# Computed volume per atom and formation energy of crystals that contain magnesium

The following table reports calculated values of the volume per atom and formation energy for 13 crystals that contain magnesium, obtained at the PET-MAD-S 1.6 level in UPET.

```
crystal       structure  volume per atom (Å³)  formation energy (eV/atom)
BaMgF4           Cmc2_1                 14.41                      −4.055
MgTi4InC2         P-6m2                 15.12                      −0.708
Mg3AsH3           Pm-3m                 17.12                      −0.076
Li2MgHg         Heusler                 17.56                      −0.251
MgS2               R-3m                 20.48                      −1.051
LiMgSn     half-Heusler                 22.05                      −0.109
Mg2AlTl           F-43m                 22.33                       0.164
Mg6As3P            R-3m                 22.89                      −0.620
YMgAg          P6_3/mmc                 23.17                      −0.207
BaCaY2Mg8          P3m1                 28.62                      −0.104
Mg3TeSe2           P3m1                 28.68                      −1.324
MgZn2Te3           P3m1                 30.14                      −0.744
Mg3Te2Se          I-4m2                 31.11                      −1.198
```

At one end of the range of formation energies stands Mg2AlTl with 0.164 eV/atom, at the other BaMgF4 with −4.055 eV/atom. No consistent connection between the formation energy and the volume per atom emerges from these data.